For 6 crystals of space group P4_2, the table gives the mean nearest-neighbour distance and lattice parameter c as PBE calculations in VASP 6.6.1 yield them.

| crystal | mean nearest-neighbour distance (Å) | c (Å) |
|---|---|---|
| Pd2BrN | 2.033 | 6.2060 |
| Pd2IN | 2.097 | 6.2710 |
| Pd2NCl | 1.991 | 6.0676 |
| Ni2NCl | 1.913 | 4.8714 |
| Pt2NCl | 2.012 | 5.9562 |
| Cu2NCl | 1.907 | 5.3358 |

At the top of the range in mean nearest-neighbour distance stands Pd2IN with 2.097 Å. At the bottom stands Cu2NCl with 1.907 Å. As a rule, the crystals with the larger mean nearest-neighbour distance also show the larger lattice parameter c. One exception involves Ni2NCl and Cu2NCl. Although Ni2NCl has the larger mean nearest-neighbour distance, with 1.913 Å against 1.907 Å, its lattice parameter c of 4.8714 Å is smaller than that of Cu2NCl, 5.3358 Å.